# A table of density and mean nearest-neighbour distance for crystals of space group Pmmm

We calculated the density and mean nearest-neighbour distance of 9 crystals of space group Pmmm using PBE as implemented in Quantum ESPRESSO 7.5. The table below collects the values.

```
crystal     density (g/cm³)  mean nearest-neighbour distance (Å)
Si3GeO8                 4.7                                1.796
ZrAlB4                  4.7                                1.989
KNaTaNbO6               5.6                                2.165
BaSrHfNbO6              7.0                                2.224
ScHfB4                  7.4                                2.049
Hf2NbMoSi4              8.3                                2.609
NbWMo6                 11.0                                2.743
Ta2Co3Ru3              13.0                                2.640
FeCoPt2                15.9                                2.640
```

The mean nearest-neighbour distance and the density tended to go up together in this table. The tendency did not hold for NbWMo6 and FeCoPt2. Although NbWMo6 had the larger mean nearest-neighbour distance, 2.743 Å against 2.640 Å, its density was lower (11.0 g/cm³ against 15.9 g/cm³). Similar mean nearest-neighbour distances did not mean similar densities: Hf2NbMoSi4 and FeCoPt2 had 2.609 Å and 2.640 Å, but 8.3 g/cm³ and 15.9 g/cm³. The 3 crystals that contain oxygen had a mean density of 5.8 g/cm³, the rest one of 10.1 g/cm³.